The minimum direct gaps of 9 crystals that contain lead were calculated with LDA, using PySCF 2.15.1, and are collected in the table. The crystal structures had previously been relaxed with PBE. The mean atomic mass column is obtained from the formula, not from the calculations.

```
crystal            structure  minimum direct gap (eV)  mean atomic mass (u)
HfTiPb2O6             P4/mmm                    2.073                  73.7
PbZrO3                  Amm2                    2.722                  69.3
PbAs2S4                 Pnma                    0.857                  69.3
HfPbO3      cubic perovskite                    2.223                  86.7
Pb3Te2Se               P-3m1                    0.593                 159.3
PbTiO3                  P4mm                    2.718                  60.6
Li8PbO6                  R-3                    2.242                  23.9
NbInPb2O6               Amm2                    2.687                  71.8
Cd5PbTe5Se              P3m1                    0.342                 123.9
```

At 2.722 eV, the minimum direct gap of PbZrO3 is the largest in the table. That of Cd5PbTe5Se, 0.342 eV, is the smallest. Crystals with a higher mean atomic mass mostly have a smaller minimum direct gap.

Compare PbZrO3 with Li8PbO6: the mean atomic mass is 69.3 u and 23.9 u respectively, so PbZrO3 has the higher mean atomic mass, yet its minimum direct gap is larger (2.722 eV against 2.242 eV). Likewise, HfPbO3 and PbAs2S4 do not follow the pattern. HfPbO3 has the higher mean atomic mass, 86.7 u against 69.3 u. Its minimum direct gap, however, is larger than the one obtained for PbAs2S4: 2.223 eV compared with 0.857 eV.